The table below lists elastic constant C33 and longitudinal speed of sound for 19 crystals of space group R3m that contain sulfur, all calculated with PET-OMat-S in UPET 0.3.1.

```
crystal,C33 (GPa),longitudinal speed of sound (km/s)
YNbCS,234.6,6.5
MgZn4S5,126.5,5.5
NbGaCS,153.8,5.4
Mg2Zn5CdS8,116.2,5.2
CaMnSeS,100.4,5.0
Zn5TeSeS3,113.1,4.5
NbInCS,76.3,4.5
Be2Cd5S7,125.2,4.4
Zn3CdHgS5,115.8,4.3
GeS,34.1,4.1
NaSbSeS,51.8,3.9
Cd5Hg2S7,86.1,3.8
Mg4Hg4Se3S5,76.2,3.7
ZnCuTeS,94.5,3.7
Cd5TeSeS3,79.6,3.7
Zn5Cd2Te6S,81.9,3.4
Zn5Hg2Te6S,81.6,3.2
Hg5TeSeS3,74.5,2.9
Mg2Hg6Te6SeS,63.7,2.8
```

Of all entries, YNbCS has the highest elastic constant C33, at 234.6 GPa, and GeS the lowest, at 34.1 GPa. The longitudinal speed of sound and the elastic constant C33 move in the same direction for most of these crystals, with a higher longitudinal speed of sound generally meaning a higher elastic constant C33. The tendency does not hold for GeS and Zn5Hg2Te6S. The longitudinal speed of sound is 4.1 km/s for GeS and 3.2 km/s for Zn5Hg2Te6S, while the elastic constant C33 is 34.1 GPa and 81.6 GPa respectively, so the elastic constant C33 of GeS is lower.